Data set: crystals of space group P-62m and their lattice parameter a and density of states near the Fermi level

The lattice parameter a and density of states near the Fermi level of 6 crystals of space group P-62m are given below. These values come from calculations with MS2 in VASP. Note on the mass column: it comes from the formula alone, not from the calculations.

| crystal | a (Å) | mean atomic mass (u) | DOS within 0.2 eV of the Fermi level (states/eV per atom) |
|---|---|---|---|
| TaMoSi | 6.91 | 101.7 | 0.3 |
| Lu3Ga5Ni | 6.67 | 103.6 | 0.2 |
| PdPtGe | 6.59 | 124.7 | 0.2 |
| ZrO | 5.27 | 53.6 | 0.0 |
| HfO | 5.17 | 97.2 | 0.0 |
| TiO | 4.99 | 31.9 | 0.1 |

For TaMoSi the lattice parameter a is 6.91 Å, the largest value in the table. For TiO it is 4.99 Å, the smallest value. Compare any two crystals in the table. In most cases, the one with the larger lattice parameter a also has the higher density of states near the Fermi level. ZrO and TiO run against this tendency. Although ZrO has the larger lattice parameter a (5.27 Å, compared with 4.99 Å for TiO), its density of states near the Fermi level of 0.0 states/eV per atom is lower than the 0.1 states/eV per atom of TiO. Take TiO 4.99 Å, ZrO 5.27 Å, HfO 5.17 Å. From one member to the next, a single element is replaced by the one below it in its group. The lattice parameter a rises at some steps and falls at others.